The following values of Young's modulus, transverse speed of sound and Poisson's ratio were obtained by calculation for 12 crystals of three elements. All calculations used Stillinger-Weber as implemented in LAMMPS.

```
crystal   structure  Young's modulus (GPa)  transverse speed of sound (km/s)  Poisson's ratio
Hg5Te4S        Imm2                     41                             1.359           0.3549
ZnHg2S3        P3m1                     74                             2.019           0.3496
Cd2TeSe       P-4m2                     62                             2.044           0.2807
Zn4TeS3          Cm                     89                             2.717           0.3276
ZnCd3Te4       P3m1                     52                             1.851           0.3088
Zn2CdTe3         Cm                     57                             1.943           0.3179
Cd5SeS4          Cm                     97                             2.793           0.2296
Hg4TeSe3         Cm                     46                             1.448           0.3419
Zn5Cd3S8         Pm                     94                             2.847           0.3064
CdHgS2         P3m1                     83                             2.273           0.2857
CdHg2Se3     Cmc2_1                     59                             1.741           0.3118
Zn3HgTe4       P3m1                     49                             1.707           0.3336
```

- The Young's modulus ranges from 41 GPa for Hg5Te4S to 97 GPa for Cd5SeS4.
- A higher transverse speed of sound mostly goes together with a higher Young's modulus in this table.
- One departure from this concerns Cd2TeSe and ZnHg2S3. Although the transverse speed of sound of Cd2TeSe is higher, at 2.044 km/s against 2.019 km/s, its Young's modulus is lower, at 62 GPa against 74 GPa.
- Averaged over the 6 crystals that contain sulfur, the Young's modulus is 80 GPa, against 54 GPa for the remaining crystals.